Calculated formation energy, volume per atom and density of crystals of three elements

Listed below are 8 crystals of three elements with their formation energy, volume per atom and density, as obtained from LAK calculations in VASP. The mean atomic mass derives from the composition alone and was not part of the calculations.

```
crystal	formation energy (eV/atom)	volume per atom (Å³)	density (g/cm³)	mean atomic mass (u)
KCaCl3 (cubic perovskite)	-2.57	30.6	2.014	37
Ga5AsP4 (I-4m2)	-0.56	21.6	4.214	55
Hf3WO8 (C222)	-3.31	13.8	8.489	71
RbMgF3 (cubic perovskite)	-3.66	13.3	4.163	33
ScInN2 (R-3m)	-1.01	12.3	6.319	47
MgGeN2 (P3m1)	-0.52	12.2	4.253	31
TaMoN2 (P6_3/mmc)	-0.66	10.7	11.860	76
VWC2 (Pmm2)	-0.08	10.1	10.654	65
```

The volume per atom is largest for KCaCl3 (30.6 Å³) and smallest for VWC2 (10.1 Å³). Crystals with a higher density tend to have a smaller volume per atom. An exception is Hf3WO8: its density is higher than that of MgGeN2 (8.489 g/cm³ against 4.253 g/cm³), but its volume per atom is larger (13.8 Å³ against 12.2 Å³). The higher density of Hf3WO8, despite its larger volume per atom, follows from its heavier atoms. The mean atomic mass is 71 u, compared with 31 u for MgGeN2. Averaged over the 3 crystals that contain nitrogen, the volume per atom is 11.7 Å³. Over the others it is 17.9 Å³. Although Ga5AsP4 and MgGeN2 are close in density, at 4.214 g/cm³ and 4.253 g/cm³, they differ clearly in volume per atom, at 21.6 Å³ and 12.2 Å³.